# Computed minimum optical phonon frequency, Poisson's ratio and Debye temperature for crystals of space group P-3m1

The table below lists the minimum optical phonon frequency, Poisson's ratio and Debye temperature of 13 crystals of space group P-3m1, calculated with PET-OMat-S in UPET 0.3.1.

```
crystal	min. optical phonon at Γ (cm⁻¹)	Poisson's ratio	elastic Debye temperature (K)
VWN2	174.1	0.2278	700
TiTaN2	166.0	0.2745	578
TiMoSe2	142.3	0.2787	392
Ti2CrN3	133.0	0.2656	761
TiTa2CN2	86.0	0.3032	501
FeNi2Ir	81.8	0.3175	387
Ni2Ge3	78.1	0.4330	199
HfNbAlC	64.1	0.2161	461
NiCu2Ag	61.3	0.3475	317
MnCdTe2	57.9	0.3989	141
Hf4Al2CN	51.4	0.2272	397
NiPd5	45.3	0.3706	278
HgSn2Se3	-38.0	0.4208	104
```

The highest minimum optical phonon frequency in the table belongs to VWN2 (174.1 cm⁻¹), the lowest to HgSn2Se3 (-38.0 cm⁻¹). There is a clear tendency in the table. Crystals whose Debye temperature is higher usually have a minimum optical phonon frequency that is higher. One pair that goes against it is Hf4Al2CN (Debye temperature 397 K, minimum optical phonon frequency 51.4 cm⁻¹) and Ni2Ge3 (Debye temperature 199 K, minimum optical phonon frequency 78.1 cm⁻¹). Hf4Al2CN has the higher Debye temperature, yet its minimum optical phonon frequency is lower. Likewise, Ti2CrN3 has a higher Debye temperature than TiTaN2 (761 K and 578 K), while its minimum optical phonon frequency is lower (133.0 cm⁻¹ and 166.0 cm⁻¹). With 392 K and 397 K, TiMoSe2 and Hf4Al2CN are close in Debye temperature, yet their minimum optical phonon frequency is quite different, 142.3 cm⁻¹ and 51.4 cm⁻¹. Averaged over the 4 crystals that contain titanium, the minimum optical phonon frequency is 131.8 cm⁻¹. The remaining crystals average 64.0 cm⁻¹.

Read any negative frequency in the table as an imaginary frequency. It tells you the structure is not stable in this form.